Calculated values of minimum direct gaps are reported here for 7 crystals of space group Cm that contain sulfur. They were obtained with GPAW 26.7.0 at the RPBE level. The atomic positions and cell parameters used were those obtained from a previous PBE relaxation. Unlike the other columns, the mean atomic mass is obtained from the formula alone and not from the calculations.

| crystal | mean atomic mass (u) | minimum direct gap (eV) |
|---|---|---|
| Pb3TeSeS | 143.4 | 0.61 |
| Cd2TeS | 96.1 | 0.58 |
| AlGa2InS6 | 47.4 | 1.40 |
| SiGe2SnS5 | 50.3 | 1.13 |
| Ge3TeSeS | 76.1 | 0.64 |
| Cd4Se3S | 89.8 | 0.78 |
| SiGe2PbS5 | 60.1 | 1.20 |

The mean atomic mass and the minimum direct gap are inversely correlated in this set: a higher mean atomic mass is mostly accompanied by a smaller minimum direct gap. The trend does not hold for Pb3TeSeS and Cd2TeS. The mean atomic mass is higher for Pb3TeSeS (143.4 u) than for Cd2TeS (96.1 u), but the minimum direct gap of Pb3TeSeS, 0.61 eV, is larger than the 0.58 eV of Cd2TeS.

Taking the 3 entries that contain tellurium separately, we obtain a mean minimum direct gap of 0.61 eV, against 1.13 eV for the rest of the table. The minimum direct gap ranges from 0.58 eV for Cd2TeS to 1.40 eV for AlGa2InS6.